The table lists the formation energy, maximum zone-centre phonon frequency without LO shift, mean nearest-neighbour distance and Fermi velocity of 13 crystals of three elements, calculated with LDA in the unnamed plane-wave code.

```
crystal	structure	formation energy (eV/atom)	max. phonon at Γ, no LO shift (cm⁻¹)	mean nearest-neighbour distance (Å)	mean Fermi velocity (×10⁵ m/s)
GaCuO2	P3m1	-1.2545	600.04	1.88	1.24
InAgO2	P3m1	-0.8642	534.27	2.08	1.31
VWN2	P3m1	-0.8035	766.99	1.87	2.04
Sc2CoSn	P4/mmm	-0.5290	254.66	2.75	3.47
LaCo2Ge	R-3m	-0.4324	288.36	2.45	2.87
MnNiS2	R-3m	-0.4028	298.63	2.34	3.81
MnAlCo2	Heusler	-0.3303	365.88	2.41	1.49
NiSiAs	half-Heusler	-0.1955	234.95	2.42	5.84
NiGeAs	half-Heusler	-0.1753	188.46	2.46	6.23
Hf2InAg	P4mm	-0.1515	160.97	2.93	3.54
FeCo2Pt	C2/m	-0.0029	270.55	2.47	2.71
Ru2AsTe	Pmm2	0.0916	278.10	2.49	3.68
CuGeAs	half-Heusler	0.0937	157.43	2.54	5.28
```

Ranking the crystals by Fermi velocity and by maximum zone-centre phonon frequency without LO shift gives broadly opposite orders, with a higher Fermi velocity usually meaning a lower maximum zone-centre phonon frequency without LO shift. The tendency does not hold between MnNiS2 and Sc2CoSn: the Fermi velocity is 3.81 ×10⁵ m/s for MnNiS2 and 3.47 ×10⁵ m/s for Sc2CoSn, but the maximum zone-centre phonon frequency without LO shift is 298.63 cm⁻¹ for MnNiS2 and 254.66 cm⁻¹ for Sc2CoSn, so MnNiS2 has the higher maximum zone-centre phonon frequency without LO shift. Averaged over the 4 crystals that contain arsenic, the Fermi velocity is 5.26 ×10⁵ m/s, compared with 2.50 ×10⁵ m/s for the rest.